We calculated the net spin moment per atom and band gap of 11 crystals that contain rubidium with r2SCAN, running the calculations in the unnamed plane-wave code. The table gathers the results. The structures used here were relaxed beforehand with PBEsol, another method.

```
crystal      structure  net moment per atom (μB)  band gap (eV)
RbAlCuN2         P-4m2                      0.20           0.00
Rb2OsBr6         Fm-3m                      0.22           0.00
Rb4MoPbCl12       R-3m                      0.11           0.00
Rb2VCS           P-6m2                      0.31           0.00
RbFeH4          P4/mmm                      0.00           0.00
RbCuBr3           Pbcn                      0.20           0.29
RbNaCuBr4        I-4m2                      0.14           0.33
Rb3CeF6          Fm-3m                      0.10           0.53
RbFeBr4         P4/mmm                      0.00           0.89
RbFeCl4         P4/mmm                      0.00           1.29
RbFeF4          P4/mmm                      0.00           2.43
```

In RbFeF4 2.43 eV, RbFeCl4 1.29 eV, RbFeBr4 0.89 eV, a single element is replaced by the next one down its group each time, and the band gap goes down with each replacement. In this table, band gap and net spin moment per atom tend to pull against each other, with a larger band gap in most cases pairing with a smaller net spin moment per atom.

Not every pair follows this rule. RbNaCuBr4 has a larger band gap than RbFeH4 (0.33 eV against 0.00 eV), yet its net spin moment per atom is larger: 0.14 μB against 0.00 μB. Judging by band gap alone, you might expect the trend to hold for RbCuBr3 and Rb4MoPbCl12, since RbCuBr3 has the larger band gap (0.29 eV against 0.00 eV). It does not hold here either: the net spin moment per atom of RbCuBr3, 0.20 μB, is larger than the 0.11 μB found for Rb4MoPbCl12. If we take only the crystals that contain iron, there are 4 of them, and their mean band gap is 1.15 eV. The remaining ones come to 0.16 eV.